**Table of density, elastic constant C11 and elastic constant C12 for crystals of space group I4/mmm that contain oxygen**

This memo reports density, elastic constant C11 and elastic constant C12 for 11 crystals of space group I4/mmm that contain oxygen. All values come from MACE-MPA-0 calculations in MACE 0.3.16.

| crystal | density (g/cm³) | C11 (GPa) | C12 (GPa) |
|---|---|---|---|
| Y2AgO4 | 6.1 | 320.20 | 147.6 |
| Mn3Cd2O5 | 6.2 | 238.35 | 107.0 |
| ZnCd4O5 | 7.6 | 186.42 | 93.9 |
| Sb2SeO2 | 6.7 | 134.38 | 86.8 |
| Y2CoO4 | 5.8 | 247.86 | 79.8 |
| Ba4TaNbAl2O12 | 6.6 | 298.31 | 75.6 |
| Sc4Sb2O | 5.2 | 139.51 | 62.9 |
| Ca4ZnO5 | 3.8 | 204.59 | 53.9 |
| Si2Bi2O | 5.1 | 48.86 | 49.5 |
| Rb2Li2Br2O | 3.4 | 29.83 | 28.1 |
| Sr4Sb2O | 4.7 | 81.11 | 19.9 |

The density and the elastic constant C12 mostly increase together across the table. Compare Sb2SeO2 and Y2AgO4. The density of Sb2SeO2 is higher, 6.7 g/cm³ against 6.1 g/cm³, yet its elastic constant C12 of 86.8 GPa is lower than the 147.6 GPa of Y2AgO4. At 7.6 g/cm³, the density of ZnCd4O5 is the highest in the set. Rb2Li2Br2O has the lowest, 3.4 g/cm³.